### Calculated surface energy and mean nearest-neighbour distance of films with (010) faces

Listed below are the surface energy and mean nearest-neighbour distance of 12 films with (010) faces, as calculated with PET-MAD-S 1.6 in UPET.

```
crystal,crystal structure,film,surface energy (J/m²),mean nearest-neighbour distance (Å)
TlBiCl4(010),Cmmm,20.2 Å,0.04,2.79
Cd2Pb3Se5(010),C2/m,6.0 Å,0.16,2.76
LiAg3Br4(010),C2/m,8.2 Å,0.20,2.58
Ge2SnTe2Se(010),P3m1,8.5 Å,0.29,2.75
Al2CdSnSb4(010),Cm,4.5 Å,0.46,2.66
CaF2(010),Pmc2_1,16.7 Å,0.82,2.24
TiAl2(010),Cmmm,6.0 Å,1.73,2.73
WMoSi2Ge2(010),Amm2,6.9 Å,1.87,2.56
SiO2(010),Cc,8.7 Å,1.94,1.57
HfO2(010),P2_1/c,5.2 Å,2.77,1.97
TaNb3Ru4(010),Cmmm,17.8 Å,2.99,2.64
Fe2SiP(010),Pmc2_1,11.8 Å,3.62,2.19
```

The surface energy is highest for Fe2SiP(010) (3.62 J/m²) and lowest for TlBiCl4(010) (0.04 J/m²). Across the table, a higher surface energy mostly coincides with a smaller mean nearest-neighbour distance. One deviation is seen for TiAl2(010) compared with LiAg3Br4(010): the surface energy is higher for TiAl2(010) (1.73 J/m²) than for LiAg3Br4(010) (0.20 J/m²), whereas the mean nearest-neighbour distance of TiAl2(010) (2.73 Å) is larger than that of LiAg3Br4(010) (2.58 Å). Averaged over the 3 crystals that contain silicon, the surface energy is 2.48 J/m². For the other crystals, the average is 1.05 J/m².